**Table of mean nearest-neighbour distance, band gap and electron affinity for films with (010) faces**

For 11 films with (010) faces we calculated the mean nearest-neighbour distance, band gap and electron affinity with PBEsol, using the unnamed plane-wave code, and the results are collected in the following table.

```
crystal          crystal structure                    film  mean nearest-neighbour distance (Å)  band gap (eV)  electron affinity (eV)
Al3AsP2(010)                  Imm2                  11.7 Å                                 2.36           0.97                     4.5
CaF2(010)                     Pnma                   7.1 Å                                 2.23           6.68                     1.2
Mg3Cd2O5(010)                 Immm                   8.9 Å                                 2.15           1.64                     3.5
Ga2O3(010)                    Pbcn                   7.5 Å                                 1.90           0.98                     5.7
Al2GaIn3N6(010)                 Cm                   5.0 Å                                 1.90           0.59                     4.5
Ti2GeSnO8(010)                Immm                   9.8 Å                                 1.90           1.07                     6.4
CsCN(010)                     Amm2                  11.5 Å                                 1.86           4.25                     1.5
Sc2TiSiO7(010)                  Cm                   8.7 Å                                 1.77           3.91                     2.5
PbSO3(010)                  P2_1/m                   8.0 Å                                 1.74           2.52                     3.5
Si6As2N4O3(010)                  –  8 Å, As at the surface                                 1.72           0.81                     4.1
KCSN(010)                     Pbcm                   6.6 Å                                 1.68           4.33                     1.8
```

CaF2(010) has the largest band gap here, 6.68 eV, while Al2GaIn3N6(010) has the smallest band gap, 0.59 eV. The electron affinity and the band gap mostly move in opposite directions here. Not every pair fits. Ti2GeSnO8(010) has an electron affinity of 6.4 eV and Si6As2N4O3(010) one of 4.1 eV, so the electron affinity of Ti2GeSnO8(010) is larger, but the band gap of Ti2GeSnO8(010) is larger: 1.07 eV, compared with 0.81 eV for Si6As2N4O3(010).